## Crystals of four elements: minimum direct gaps

This page collects calculated minimum direct gaps for 10 crystals of four elements. The calculations used mBJ as implemented in VASP 6.6.1. Before these calculations, all structures had been relaxed with r2SCAN. The mean atomic mass is not a calculated result. It follows from the formula.

| crystal | structure | mean atomic mass (u) | minimum direct gap (eV) |
|---|---|---|---|
| YScC3N6 | Cm | 23 | 3.2 |
| LuScC3N6 | Cm | 31 | 3.2 |
| YSc2AlN4 | Pmm2 | 33 | 1.3 |
| BaZrAl2O6 | R32 | 38 | 3.8 |
| BaSrTi2O6 | P4/mmm | 42 | 2.9 |
| Sr2ZrSnO6 | P4/mbm | 48 | 4.4 |
| LaAl2BiO6 | R32 | 50 | 3.8 |
| YScIn2N4 | Cm | 52 | 2.3 |
| LaLuY2O6 | Pm | 59 | 4.9 |
| La2ScAlSe6 | P4/mmm | 82 | 0.8 |

- LaLuY2O6 has the largest minimum direct gap, at 4.9 eV. La2ScAlSe6 has the smallest, at 0.8 eV.
- We see no clear link between the mean atomic mass and the minimum direct gap among these crystals.
- Among the 5 crystals that contain oxygen, the minimum direct gap averages 4.0 eV. The other crystals average 2.2 eV.